### A look at the minimum direct gaps of crystals of space group Cm

Using CP2K and LDA, I worked out the minimum direct gaps of 8 crystals of space group Cm. The results are gathered in the table. The atomic positions and cells had been relaxed with PBE before I ran these calculations. Unlike the other values, the mean atomic mass comes straight from the chemical formula.

| crystal | mean atomic mass (u) | minimum direct gap (eV) |
|---|---|---|
| ScAl3N4 | 23 | 3.7 |
| Si7Ge8Sn | 56 | 0.4 |
| Cd3TeSeS | 96 | 0.2 |
| GaIn3O6 | 51 | 0.9 |
| Si7Ge3 | 41 | 0.8 |
| Y2Sc3InN6 | 43 | 0.5 |
| CaZn4CdO6 | 43 | 0.7 |
| Cd5Te3Se2 | 110 | 0.2 |

Crystals with a higher mean atomic mass mostly turn out to have a smaller minimum direct gap. GaIn3O6 and Y2Sc3InN6 break the pattern. With 51 u, GaIn3O6 has the higher mean atomic mass (against 43 u for Y2Sc3InN6), while its minimum direct gap of 0.9 eV is larger than the 0.5 eV of Y2Sc3InN6.

I should add that calculations of this kind say nothing about whether every one of these crystals can be made. Some exist only on paper.